Worked example: the density of states near the Fermi level and work function of films with (11-20) faces

The following table gives calculated values for the density of states near the Fermi level and work function of 13 films with (11-20) faces. The calculations were carried out in SIESTA 5.4.2 with LDA. These calculations start from crystal structures that had been relaxed with r2SCAN.

| crystal | crystal structure | film | DOS within 0.2 eV of the Fermi level (states/eV per atom) | work function (eV) |
|---|---|---|---|---|
| CuAuSnBi(11-20) | P3m1 | 4.4 Å | 0.35 | 4.46 |
| NbWCN(11-20) | P3m1 | 4.4 Å | 0.80 | 4.02 |
| AgRu(11-20) | R-3m | 8.1 Å | 1.35 | 4.46 |
| In2TeSe(11-20) | R-3m | 6.4 Å | 0.47 | 4.72 |
| InNiAg(11-20) | P3m1 | 6.6 Å | 0.60 | 4.63 |
| TaNbCN(11-20) | P3m1 | 6.0 Å | 0.55 | 3.89 |
| SrHfB2C2(11-20) | P-3m1 | 8.9 Å | 0.36 | 2.29 |
| WSiC2(11-20) | R3m | 7.7 Å | 0.40 | 4.78 |
| HfB2(11-20) | P6/mmm | 10.9 Å | 0.43 | 4.48 |
| Al6Cu3Ir(11-20) | P3m1 | 8.3 Å | 0.26 | 4.63 |
| Ag(11-20) | R-3m | 4.3 Å | 0.25 | 4.58 |
| Ta2CN(11-20) | P3m1 | 4.8 Å | 0.39 | 4.12 |
| Zr2CS(11-20) | P6_3/mmc | 6.8 Å | 0.56 | 3.43 |

For the crystals listed, density of states near the Fermi level and work function appear to be unrelated.